Transverse speed of sound, c-axis phonon-limited resistivity at 300 K and density of states near the Fermi level of crystals of space group P6_3/mmc

We calculated transverse speed of sound, c-axis phonon-limited resistivity at 300 K and density of states near the Fermi level for 9 crystals of space group P6_3/mmc with PBEsol, running the unnamed code. The values follow.

```
crystal	transverse speed of sound (km/s)	c-axis phonon-limited resistivity at 300 K (μΩ cm)	DOS within 0.2 eV of the Fermi level (states/eV per atom)
Ti2SiN	5.10	41.05	0.359
ZrHfN2	4.22	13.71	0.113
ScTi2N	3.96	69.19	1.110
V2InN	3.51	59.06	0.768
Hf2AlN	3.28	21.42	0.344
Zr2HfC	2.99	27.41	0.527
NbPt3	2.44	52.19	0.645
Cu3Sn	2.25	6.07	0.257
LiAuGe	1.58	18.36	0.280
```

A higher c-axis phonon-limited resistivity at 300 K tends to go with a higher density of states near the Fermi level, though not without exceptions. The tendency fails for Ti2SiN and Zr2HfC: c-axis phonon-limited resistivity at 300 K 41.05 μΩ cm against 27.41 μΩ cm, density of states near the Fermi level 0.359 states/eV per atom against 0.527 states/eV per atom. The crystal with the higher c-axis phonon-limited resistivity at 300 K, Ti2SiN, has the lower density of states near the Fermi level. ScTi2N has the highest c-axis phonon-limited resistivity at 300 K in the table, 69.19 μΩ cm. The lowest belongs to Cu3Sn, with 6.07 μΩ cm. The 3 crystals that contain hafnium have a mean c-axis phonon-limited resistivity at 300 K of 20.85 μΩ cm, the others one of 40.99 μΩ cm.